**Crystals of three elements: minimum direct gap and effective electron mass**

The table below lists the minimum direct gap and effective electron mass of 9 crystals of three elements, all calculated with GLLB-SC in GPAW. Structural relaxation was carried out beforehand with PBEsol, and the resulting structures were used without further change.

<table>
<tr><th>crystal</th><th>structure</th><th>minimum direct gap (eV)</th><th>electron mass (mₑ)</th></tr>
<tr><td>HfSnS4</td><td>I-4</td><td>3.1</td><td>0.62</td></tr>
<tr><td>BaZn2F6</td><td>P-3m1</td><td>7.5</td><td>0.85</td></tr>
<tr><td>HfGeO4</td><td>I4_1/a</td><td>7.0</td><td>0.48</td></tr>
<tr><td>Li6MgF8</td><td>Fm-3m</td><td>14.4</td><td>0.79</td></tr>
<tr><td>NaBiO3</td><td>R-3</td><td>3.3</td><td>0.52</td></tr>
<tr><td>ScGaO3</td><td>P6_3/mmc</td><td>5.5</td><td>0.42</td></tr>
<tr><td>Li8PbO6</td><td>R-3</td><td>4.8</td><td>0.82</td></tr>
<tr><td>SrGa2As2</td><td>P2_1/c</td><td>2.1</td><td>0.36</td></tr>
<tr><td>Si2PbN4</td><td>Imma</td><td>1.1</td><td>0.28</td></tr>
</table>

The minimum direct gap is largest for Li6MgF8 and smallest for Si2PbN4, with values of 14.4 eV and 1.1 eV respectively. In general, the minimum direct gap rises with the effective electron mass, though not in every case. The trend does not hold for HfSnS4 and ScGaO3. Although the effective electron mass of HfSnS4 is larger (0.62 mₑ compared with 0.42 mₑ), its minimum direct gap of 3.1 eV is smaller than the 5.5 eV of ScGaO3.